Calculated ionisation energy and band gap for films that contain phosphorus

The values in the table were obtained from PBEsol calculations in VASP 6.6.1 and cover the ionisation energy and band gap of 10 films that contain phosphorus. The calculations started from crystal structures that had been relaxed with PBE.

| crystal | crystal structure | film | ionisation energy (eV) | band gap (eV) |
|---|---|---|---|---|
| B2PN(11-20) | P3m1 | 8.7 Å | 4.7 | 0.781 |
| AlGa2In3As3P3(10-10) | P31m | 12.3 Å | 5.0 | 0.977 |
| In2PN(11-20) | P3m1 | 9.7 Å | 5.1 | 0.310 |
| InP(110) | zinc blende | 16.9 Å | 5.2 | 0.820 |
| Al4SbAsP2(010) | Cm | 6.1 Å | 5.3 | 0.179 |
| Al2PN(11-20) | P3m1 | 5.2 Å | 5.4 | 1.355 |
| Al2In3P5(11-20) | R3m | 8.2 Å | 5.5 | 1.420 |
| AlIn4P5(11-20) | R3m | 4.1 Å | 5.6 | 1.875 |
| AlInAsP(11-20) | R3m | 4.1 Å | 5.6 | 1.896 |
| Al2GaIn2P5(11-20) | R3m | 4.0 Å | 5.7 | 1.990 |

Crystals with a higher ionisation energy mostly had a larger band gap as well. Al4SbAsP2(010) did not follow this tendency. Its ionisation energy was higher than that of AlGa2In3As3P3(10-10) (5.3 eV against 5.0 eV), yet its band gap was smaller, at 0.179 eV against 0.977 eV. Al2GaIn2P5(11-20) gave the highest ionisation energy of all the crystals listed (5.7 eV), and B2PN(11-20) gave the lowest ionisation energy (4.7 eV).